I used VASP 6.6.1 with PBEsol to calculate the mean nearest-neighbour distance, density and band gap of the 8 crystals that contain lead in this table.

```
crystal             mean nearest-neighbour distance (Å)  density (g/cm³)  band gap (eV)
Pb5Sb (R32)                                      3.4381             10.9           0.00
Ti2Sn2Pb3C3 (P3m1)                               2.3239              8.1           0.00
La2MgPb (P6_3/mmc)                               3.0108              7.0           0.00
Mg2Pb2As3P (R3m)                                 2.5977              5.3           0.00
CuPb2TeO6 (I4/m)                                 2.0944              9.0           0.29
SrNiWPbO6 (F-43m)                                2.1038              8.6           0.92
MgGe2PbN4 (Cm)                                   1.9257              6.5           1.17
CaZr2PbO6 (R3m)                                  2.0954              6.1           3.59
```

Taking only the 3 crystals that contain oxygen, I get a mean band gap of 1.60 eV, against 0.23 eV for all other entries. On the whole, the mean nearest-neighbour distance is smaller where the band gap is larger. SrNiWPbO6 and CuPb2TeO6 go against this. SrNiWPbO6 has the larger band gap of the two, 0.92 eV compared with 0.29 eV, but its mean nearest-neighbour distance, 2.1038 Å, is larger than the 2.0944 Å of CuPb2TeO6.